## Computed density of states near the Fermi level, change in volume per atom, distance to the site's neighbours and substitution energy for antimony-doped crystals

This table covers 6 antimony-doped crystals. The density of states near the Fermi level, change in volume per atom, distance to the site's neighbours and substitution energy shown for each were computed with PBE+D3(BJ), and the runs were done in the unnamed code.

| crystal | crystal structure | defect | DOS within 0.4 eV of the Fermi level (states/eV per atom) | change in volume (%) | mean distance to neighbours (Å) | substitution energy (eV) |
|---|---|---|---|---|---|---|
| HfNbS4 | P-3m1 | Sb-doped, cell of 24 atoms | 0.24 | 4.4 | 2.609 | 2.5 |
| NbMoSe2S2 | P-6m2 | Sb-doped, cell of 24 atoms | 0.34 | 0.3 | 2.943 | 1.3 |
| Hf3TeSe4S | P3m1 | Sb-doped, cell of 36 atoms | 0.20 | -0.5 | 2.954 | 1.2 |
| Ti4Te3Se3S2 | P3m1 | Sb-doped, cell of 36 atoms | 0.67 | -1.0 | 2.979 | 0.8 |
| Ge5Se3S7 | P3m1 | Sb-doped, cell of 60 atoms | 0.15 | 1.0 | 2.690 | 0.2 |
| Bi8TeSe3 | P3m1 | Sb-doped, cell of 48 atoms | 0.44 | -0.3 | 3.222 | 0.0 |

- The distance to the site's neighbours spans from 2.609 Å for Sb-doped HfNbS4 to 3.222 Å for Sb-doped Bi8TeSe3.
- The distance to the site's neighbours and the change in volume per atom tend to move in opposite directions, so a larger distance to the site's neighbours usually comes with a smaller change in volume per atom.
- The trend does not hold for Sb-doped Bi8TeSe3 and Sb-doped Hf3TeSe4S. With 3.222 Å against 2.954 Å, Sb-doped Bi8TeSe3 has the larger distance to the site's neighbours, and still its change in volume per atom, at -0.3 %, is larger than that of Sb-doped Hf3TeSe4S, at -0.5 %.
- Taking only the 3 crystals that contain tellurium, the mean distance to the site's neighbours is 3.052 Å. The remaining crystals average 2.747 Å.

Defects are taken as neutral, and atoms removed or added are exchanged with the pure elements.